**Substitution energy and distance to the site's neighbours for a set of point defects in crystals that contain cadmium**

We consider 11 point defects in crystals that contain cadmium. Their substitution energy and distance to the site's neighbours, given in the table, are results of LDA calculations carried out in CP2K 2026.2.

| crystal | crystal structure | defect | substitution energy (eV) | mean distance to neighbours (Å) |
|---|---|---|---|---|
| Al2CdS4 | spinel | In-doped, cell of 28 atoms | 1.54 | 2.575 |
| Y2CdS4 | spinel | In-doped, cell of 28 atoms | 0.27 | 2.530 |
| CdHgTeSe | R3m | Al-doped, cell of 28 atoms | 0.22 | 2.503 |
| Cd2TeSe | P3m1 | As-doped, cell of 36 atoms | 1.62 | 2.554 |
| CdHgSeS | P3m1 | I-doped, cell of 36 atoms | 0.05 | 2.970 |
| CdSiP2 | I-42d | Se-doped, cell of 32 atoms | 2.79 | 2.481 |
| CdH2O2 | P-3m1 | In-doped, +1% biaxial strain in the (0001) plane, cell of 30 atoms | −0.30 | 2.217 |
| CdSnS3 | R32 | Zn-doped, cell of 40 atoms | −0.20 | 2.572 |
| ZnCdSeS | R3m | Te-doped, cell of 28 atoms | 0.49 | 2.631 |
| CdP2 | Pna2_1 | Te-doped, cell of 24 atoms | 1.39 | 2.587 |
| CdSnP2 | I-42d | Ag-doped, cell of 32 atoms | 0.97 | 2.437 |

Of the crystals in the table, I-doped CdHgSeS has the largest distance to the site's neighbours, at 2.970 Å, and In-doped CdH2O2 the smallest, at 2.217 Å. No clear tendency links the substitution energy with the distance to the site's neighbours in this set of crystals.